## Crystals of space group I4/mmm that contain iridium: calculated transverse speed of sound, elastic constant C44, elastic constant C11 and volume per atom

The table below lists the transverse speed of sound, elastic constant C44, elastic constant C11 and volume per atom of 9 crystals of space group I4/mmm that contain iridium, all calculated with MACE-MPA-0 in MACE.

```
crystal   transverse speed of sound (km/s)  C44 (GPa)  C11 (GPa)  volume per atom (Å³)
CuIr2                                2.550      127.7      510.4                 13.79
NiCuIr2                              2.444      141.8      360.2                 13.01
Fe4Ni4Ir                             2.742      112.0      304.0                 11.93
Cu2Ir                                1.958       98.5      262.5                 12.95
Ni2IrSi6                             2.694       54.0      231.2                 14.16
Co2Ir                                3.137      163.8      459.2                 12.32
V7Ir                                 2.829       57.9      295.1                 13.48
NbAl5Ir2                             3.294       91.0      269.5                 15.03
Co4Ir                                3.130      149.2      405.5                 11.79
```

On the whole, crystals with a higher elastic constant C44 have a smaller volume per atom, though there are exceptions. One exception is CuIr2 compared with Cu2Ir. Although the elastic constant C44 of CuIr2 is higher, at 127.7 GPa against 98.5 GPa, its volume per atom of 13.79 Å³ is larger than the 12.95 Å³ of Cu2Ir.

Another case runs against the tendency. NiCuIr2 has a higher elastic constant C44 than Fe4Ni4Ir, 141.8 GPa compared with 112.0 GPa, but its volume per atom of 13.01 Å³ is larger than the 11.93 Å³ found for Fe4Ni4Ir. The largest volume per atom in the table belongs to NbAl5Ir2, at 15.03 Å³, and the smallest to Co4Ir, at 11.79 Å³.